Calculations with PBEsol in Quantum ESPRESSO gave work function, density of states near the Fermi level and surface energy for 8 films with (001) faces, as tabulated below.

```
crystal       crystal structure    film  work function (eV)  DOS within 0.2 eV of the Fermi level (states/eV per atom)  surface energy (J/m²)
ZrN(001)              rock salt   9.1 Å                 2.2                                                        0.4                  1.655
Co(001)                     fcc   8.7 Å                 4.8                                                        1.2                  2.980
Hf3S4(001)                 C2/m   5.6 Å                 3.7                                                        0.4                  0.514
In(001)                  I4/mmm  13.5 Å                 4.1                                                        0.4                  0.476
TiTaSi4(001)               P2/c   8.3 Å                 4.3                                                        0.5                  2.693
HfNbN2(001)                Pmmn  10.5 Å                 3.7                                                        0.4                  2.454
VW2Si6(001)                Immm   9.5 Å                 4.9                                                        0.5                  3.049
Co2Ni3(001)                Immm  18.4 Å                 4.5                                                        1.2                  3.002
```

In most pairs of crystals, the one with the higher density of states near the Fermi level also has the higher surface energy. Co(001) and VW2Si6(001) do not fit this pattern. Density of states near the Fermi level is higher for Co(001) (1.2 states/eV per atom against 0.5 states/eV per atom), while its surface energy is lower (2.980 J/m² against 3.049 J/m²). Surface energy is highest for VW2Si6(001) (3.049 J/m²) and lowest for In(001) (0.476 J/m²).